### Crystals that contain aluminium: formation energy and shear modulus

We calculated formation energy and shear modulus for 7 crystals that contain aluminium. The runs used MACE-MPA-0 in MACE. Results are in the table.

| crystal | structure | formation energy (eV/atom) | shear modulus (GPa) |
|---|---|---|---|
| AlCuAg | I4mm | -0.1037 | 22.5 |
| AlGa4InSb6 | P3m1 | -0.1503 | 24.1 |
| Al3In2As4P | Imm2 | -0.3863 | 29.8 |
| Li2AlAuAs2 | R3m | -0.4356 | 21.2 |
| Ti2Al3Rh | Pmm2 | -0.5563 | 55.0 |
| AlCo | CsCl type | -0.6073 | 116.0 |
| KTi2AlO6 | Amm2 | -2.9053 | 34.4 |

The shear modulus of AlCo is the highest in the set (116.0 GPa). The shear modulus of Li2AlAuAs2 is the lowest (21.2 GPa). In most cases, a higher shear modulus goes with a lower formation energy. AlGa4InSb6 and Li2AlAuAs2 do not fit. With 24.1 GPa against 21.2 GPa, AlGa4InSb6 has the higher shear modulus. Its formation energy, -0.1503 eV/atom, is nonetheless higher than that of Li2AlAuAs2, -0.4356 eV/atom.